# Worked example: electron affinity, minimum direct gap and ionisation energy of sheets that contain lead

The table below lists the electron affinity, minimum direct gap and ionisation energy of 9 sheets that contain lead, all calculated with r2SCAN in VASP. A separate method, rev-vdW-DF2, was used to relax the crystal structures before these calculations were run.

```json
[
  {"crystal": "SnPbO2", "form": "4 layers", "electron affinity (eV)": 3.884, "minimum direct gap (eV)": 2.0, "ionisation energy (eV)": 4.94},
  {"crystal": "PbO", "form": "3 layers", "electron affinity (eV)": 2.325, "minimum direct gap (eV)": 2.5, "ionisation energy (eV)": 4.36},
  {"crystal": "PbBi2Te4", "form": "2 layers", "electron affinity (eV)": 4.338, "minimum direct gap (eV)": 0.8, "ionisation energy (eV)": 5.16},
  {"crystal": "PbSe", "form": "3 layers", "electron affinity (eV)": 3.263, "minimum direct gap (eV)": 1.3, "ionisation energy (eV)": 4.59},
  {"crystal": "PbCl2", "form": "parallel, Cl over Cl", "electron affinity (eV)": 4.173, "minimum direct gap (eV)": 3.9, "ionisation energy (eV)": 7.68},
  {"crystal": "Pb3SO6", "form": "single layer", "electron affinity (eV)": 3.075, "minimum direct gap (eV)": 3.3, "ionisation energy (eV)": 6.23},
  {"crystal": "PbSeO3", "form": "2 layers", "electron affinity (eV)": 2.432, "minimum direct gap (eV)": 3.7, "ionisation energy (eV)": 6.10},
  {"crystal": "PbBr2", "form": "turned 180°, Br over Pb", "electron affinity (eV)": 4.119, "minimum direct gap (eV)": 3.2, "ionisation energy (eV)": 7.26},
  {"crystal": "PbSb2Te4", "form": "2 layers", "electron affinity (eV)": 4.284, "minimum direct gap (eV)": 0.5, "ionisation energy (eV)": 4.82}
]
```

Of the crystals in the table, PbCl2 has the largest minimum direct gap, at 3.9 eV, and PbSb2Te4 has the smallest, at 0.5 eV. The minimum direct gap and the ionisation energy tend to rise together in this table, although not without exception. Compare PbO with PbBi2Te4. Although PbO has the larger minimum direct gap of the two (2.5 eV and 0.8 eV), its ionisation energy of 4.36 eV is lower than the 5.16 eV of PbBi2Te4. Comparing PbSeO3 with PbBr2 gives another counter-example. Of the two, PbSeO3 has the larger minimum direct gap, 3.7 eV rather than 3.2 eV, and yet the ionisation energy of PbSeO3, 6.10 eV, is lower than the 7.26 eV found for PbBr2.